What follows are 10 films that contain silicon with their mean nearest-neighbour distance and work function. Every value comes from our own r2SCAN calculations in the unnamed plane-wave code.

```
crystal          crystal structure                     film  mean nearest-neighbour distance (Å)  work function (eV)
WMoSi2Ge2(010)                Amm2                    9.2 Å                               2.5342               4.323
BaPtSi3(100)                  I4mm                    6.6 Å                               2.6232               3.624
NiSi2(311)                fluorite                    9.8 Å                               2.2859               5.056
ThOsSi3(100)                  I4mm                    6.3 Å                               2.4996               4.138
Al2Ni9Si16(311)                  –  15 Å, Al at the surface                               2.2839               4.787
Ni9Si16Sn2(311)                  –  15 Å, Sn at the surface                               2.2919               4.404
ThAu2Si2(100)               I4/mmm                    6.5 Å                               2.5969               4.408
Ni9Si16Ge2(311)                  –  15 Å, Ge at the surface                               2.2895               4.761
TiSi(110)                     Pnma                    6.3 Å                               2.4286               4.010
PtSi(110)                     Pnma                    7.6 Å                               2.3574               4.864
```

Crystals with a larger mean nearest-neighbour distance tend to have a smaller work function, though this is a tendency and not a strict rule. Take ThAu2Si2(100) (mean nearest-neighbour distance 2.5969 Å, work function 4.408 eV) and TiSi(110) (mean nearest-neighbour distance 2.4286 Å, work function 4.010 eV). The first has the larger mean nearest-neighbour distance, but its work function is larger, which goes against the trend. The mean work function is 4.752 eV among the 4 crystals that contain nickel and 4.228 eV among the rest.